Given below are lattice parameters c of 14 crystals of the CdI2 type, as calculated with PBEsol using VASP. The mean atomic mass column is fixed by composition and is not a result of the calculations.

| crystal | c (Å) | mean atomic mass (u) |
|---|---|---|
| Nb2C | 4.947 | 66 |
| NbW2 | 2.757 | 154 |
| Ni2Pd | 6.158 | 75 |
| Al2Re | 2.669 | 80 |
| BaSi2 | 5.198 | 64 |
| W2N | 5.308 | 127 |
| BaPb2 | 5.236 | 184 |
| TiW2 | 2.747 | 139 |
| MnCo2 | 5.933 | 58 |
| GaIn2 | 7.894 | 100 |
| Co2Cu | 6.108 | 60 |
| Fe2Pd | 6.379 | 73 |
| CoRu2 | 6.285 | 87 |
| AuPd2 | 6.826 | 137 |

The lattice parameter c and the mean atomic mass appear unrelated here.